Net spin moment per atom and degree of spin polarisation near the Fermi level in crystals that contain iron

The table lists net spin moment per atom and degree of spin polarisation near the Fermi level for 12 crystals that contain iron. All values were calculated with PBE in VASP. Structures come from an earlier relaxation with PBEsol.

```
crystal    structure  net moment per atom (μB)  degree of spin polarisation (%)
Mn2FePd       P4/mmm                       2.0                             48.0
Mn2FeNi       P4/mmm                       1.9                             25.8
MnFe2Co       P4/mmm                       1.9                              8.9
Fe3Co2Ni2         Cm                       1.8                             68.0
Mn2FeCo       P4/mmm                       1.7                             76.2
Fe4Co4CN      P4/mmm                       1.3                             24.3
Cs2FeCl4      I4/mmm                       0.6                            100.0
FeB             Pnma                       0.6                             79.1
Ba2FeHgS4     P4/mmm                       0.4                             75.6
FeIr3Sn4          R3                       0.2                             65.6
FePt3B4           Pm                       0.1                              2.6
FeCoSb4         P2/m                       0.1                              8.5
```

Across these crystals, net spin moment per atom does not follow degree of spin polarisation near the Fermi level in any clear way.